The distance to the site's neighbours and change in volume per atom of 8 sulfur-doped crystals were calculated with LDA, using the unnamed plane-wave code, and are given in the table.

```json
[
  {"crystal": "H4NF", "crystal structure": "P6_3mc", "defect": "S-doped, cell of 36 atoms", "mean distance to neighbours (Å)": 1.642, "change in volume (%)": 11.439},
  {"crystal": "Ti4VCrC4", "crystal structure": "C2/m", "defect": "S-doped, cell of 30 atoms", "mean distance to neighbours (Å)": 2.230, "change in volume (%)": 3.035},
  {"crystal": "Cs2HgF4", "crystal structure": "I4/mmm", "defect": "S-doped, −1.5% biaxial strain in the (001) plane, cell of 35 atoms", "mean distance to neighbours (Å)": 2.309, "change in volume (%)": 1.626},
  {"crystal": "Ga4PN3", "crystal structure": "P-43m", "defect": "S-doped, cell of 32 atoms", "mean distance to neighbours (Å)": 2.342, "change in volume (%)": 3.611},
  {"crystal": "Zr3Hf3C2N2", "crystal structure": "Pm", "defect": "S-doped, cell of 30 atoms", "mean distance to neighbours (Å)": 2.422, "change in volume (%)": 2.583},
  {"crystal": "Al2AsP", "crystal structure": "P3m1", "defect": "S-doped, cell of 48 atoms", "mean distance to neighbours (Å)": 2.428, "change in volume (%)": -0.340},
  {"crystal": "Ge", "crystal structure": "P6_3/mmc", "defect": "S-doped, cell of 32 atoms", "mean distance to neighbours (Å)": 2.513, "change in volume (%)": 0.527},
  {"crystal": "InAs", "crystal structure": "rock salt", "defect": "S-doped, cell of 32 atoms", "mean distance to neighbours (Å)": 2.775, "change in volume (%)": -0.444}
]
```

- S-doped H4NF has the largest change in volume per atom at 11.439 %. S-doped InAs has the smallest change in volume per atom at -0.444 %.
- Crystals with a larger distance to the site's neighbours mostly have a smaller change in volume per atom, with some exceptions.
- S-doped Ga4PN3 and S-doped Ti4VCrC4 go against this: S-doped Ga4PN3 has the larger distance to the site's neighbours (2.342 Å against 2.230 Å) but the larger change in volume per atom (3.611 % against 3.035 %).
- Change in volume per atom averages 5.878 % over the 3 crystals that contain nitrogen and 0.881 % over the remaining ones.